# Bulk modulus, density and Debye temperature across crystals of space group Pm that contain selenium

This table holds calculated values of the bulk modulus, density and Debye temperature for 10 crystals of space group Pm that contain selenium. The calculations were done in MACE at the MACE-MPA-0 level.

```
crystal	bulk modulus (GPa)	density (g/cm³)	elastic Debye temperature (K)
TiNbTe2Se2	19	5.6	177.66
MgZn5Se3S3	59	4.2	293.49
Zn2Cd2Se3S	49	5.0	218.75
MgHg5Se3S3	44	6.6	160.44
Hg8Te3Se2S3	39	7.3	142.57
MgZn3Se4	53	4.5	251.09
Mg8TeSeS6	49	2.5	295.92
Ca4SeS3O12	62	3.0	409.34
MgCd5Se3S3	45	4.6	195.39
Mg5ZnTeSe3S2	47	3.2	261.11
```

There is a general tendency for the density to be lower in crystals whose Debye temperature is higher. Compare MgZn5Se3S3 with Mg5ZnTeSe3S2. Although the Debye temperature of MgZn5Se3S3 (293.49 K) is higher than that of Mg5ZnTeSe3S2 (261.11 K), the density of MgZn5Se3S3 (4.2 g/cm³) is higher than that of Mg5ZnTeSe3S2 (3.2 g/cm³). The density ranges from 2.5 g/cm³ for Mg8TeSeS6 up to 7.3 g/cm³ for Hg8Te3Se2S3. Consider MgZn5Se3S3 4.2 g/cm³, MgCd5Se3S3 4.6 g/cm³, MgHg5Se3S3 6.6 g/cm³. Here a single element is replaced by the one below it in the same group, and each time the density increases.